Calculations with PET-OMat-S in UPET provide the mean nearest-neighbour distance and density of the 15 crystals that contain oxygen compiled below. The column for mean atomic mass is derived from the formula and does not depend on the calculations.

```
crystal             mean atomic mass (u)  mean nearest-neighbour distance (Å)  density (g/cm³)
LuTaO4 (P-4m2)                        70                                2.078            10.33
SrCd3O4 (Pm-3m)                       61                                2.447             6.92
Ba6Ni5O15 (R32)                       52                                2.059             6.03
La2MoO6 (P-31m)                       52                                2.060             5.82
BaSrNb2O6 (P4/mmm)                    51                                2.229             6.02
BaGa2SnO6 (R32)                       49                                2.043             6.55
Sr3Ni2O5 (Immm)                       46                                2.144             5.37
Na2TaO3 (C2/m)                        46                                2.117             6.31
MnFeSb2O6 (R3)                        45                                1.998             5.51
Sr2CoCuO6 (P4/mmm)                    39                                2.079             5.61
HfTi3O8 (Pm)                          38                                1.872             3.46
CaZrCo2O6 (P4/mmm)                    35                                1.989             5.66
NbPO5 (P4/nmm)                        29                                1.611             3.80
TiVO4 (Cmmm)                          27                                1.961             4.29
LiMg2O4 (Imma)                        17                                1.994             2.82
```

In most cases, the density is higher where the mean atomic mass is higher. La2MoO6 and Na2TaO3 depart from this tendency. La2MoO6 has the higher mean atomic mass (52 u against 46 u), yet its density (5.82 g/cm³) is lower than that of Na2TaO3 (6.31 g/cm³). La2MoO6 has heavier atoms than Na2TaO3 and is nonetheless less dense. The explanation is its larger volume per atom, 14.882 Å³ against 12.050 Å³, since density is the mean atomic mass over the volume per atom. Another exception is found in Sr3Ni2O5 relative to CaZrCo2O6: the mean atomic mass is higher for Sr3Ni2O5 (46 u versus 35 u), whereas the density is lower for Sr3Ni2O5 (5.37 g/cm³ versus 5.66 g/cm³). Density equals the mean atomic mass divided by the volume per atom. For Sr3Ni2O5 the heavier atoms are more than offset by the larger volume per atom, 14.226 Å³ against 10.123 Å³ for CaZrCo2O6, so Sr3Ni2O5 is the less dense of the two. LuTaO4 has the highest density in the table (10.33 g/cm³), and LiMg2O4 the lowest density (2.82 g/cm³).